# Calculated Fermi velocities of crystals of space group P-6m2

The Fermi velocities of 14 crystals of space group P-6m2 were calculated with PBEsol in FLEUR MaX-R8.1, and the results are collected in the following table. The crystal structures used here had been relaxed beforehand with another method, PBE. The mean atomic mass in the table is not a result of the calculations but follows directly from the formula.

| crystal | mean Fermi velocity (×10⁵ m/s) | mean atomic mass (u) |
|---|---|---|
| TiMoN2 | 2.044 | 43.0 |
| LiInPCl | 2.249 | 47.0 |
| NbVN2 | 2.402 | 43.0 |
| CoNiRu2 | 2.633 | 79.9 |
| HfWN2 | 2.658 | 97.6 |
| CrWN2 | 2.705 | 66.0 |
| Co3Rh | 3.137 | 69.9 |
| HfVN2 | 3.187 | 64.4 |
| Ta2CN | 3.898 | 97.0 |
| HfTaN2 | 4.860 | 96.9 |
| ZrTaN2 | 6.084 | 75.0 |
| CdCu2Sn | 9.383 | 89.6 |
| AgSn3 | 9.535 | 116.0 |
| NaAuHg | 9.651 | 140.2 |

Of all the crystals in the table, NaAuHg has the highest Fermi velocity, 9.651 ×10⁵ m/s, and TiMoN2 the lowest, 2.044 ×10⁵ m/s. Broadly speaking, the crystals with a higher mean atomic mass are also those with a higher Fermi velocity, though the link is a tendency rather than a rule. A case that runs against it is HfWN2, whose mean atomic mass of 97.6 u exceeds the 75.0 u of ZrTaN2, while its Fermi velocity of 2.658 ×10⁵ m/s is lower than the value for ZrTaN2, 6.084 ×10⁵ m/s.